**Computed band gaps for crystals that contain gallium**

For 20 crystals that contain gallium, the band gaps given below were obtained from rVV10 calculations carried out in Quantum ESPRESSO. All values refer to crystal structures that had been relaxed with PBE in an earlier step. No calculation is needed for the mean atomic mass, which follows from the composition given by the formula.

```
crystal       structure  band gap (eV)  mean atomic mass (u)
GaAl3N4            Pmm2           2.33                 25.84
Ga3Sb2P            P3m1           0.00                 80.61
Ga3AsN2            P3m1           0.00                 52.02
GaIn3Se3S3           P1           0.00                 74.73
Ga4InSb4As          R3m           0.00                 95.57
Al10GaBN12           P1           3.65                 21.60
AlGaSbP            Pmm2           0.17                 62.36
AlGaIn2Te2S2         C2           0.45                 80.71
GaIn3N4            Pmm2           0.00                 58.78
GaIn3Se6             R3           0.00                 88.80
GaBSbP             Pmm2           0.00                 58.32
GaInTeS              C2           0.60                 86.05
GaCuS2            I-42d           0.47                 49.35
Sc2GaInN4          Cmmm           0.32                 41.31
Ga3Sb2As           P3m1           0.00                 87.94
Sc2GaN3            Immm           0.90                 33.61
YAlGa2N4             Pm           1.12                 38.92
YAl2GaO6            R32           2.63                 30.86
Ga2PN              P3m1           0.00                 46.11
Ga3InP4             R3m           0.77                 55.99
```

Among the entries, 6 crystals contain aluminium. Their mean band gap is 1.73 eV, against 0.22 eV for the rest of the table. A higher mean atomic mass is, for most entries, accompanied by a smaller band gap. This does not apply to every pair. GaInTeS has a higher mean atomic mass than Ga2PN (86.05 u and 46.11 u) and nevertheless a larger band gap (0.60 eV and 0.00 eV).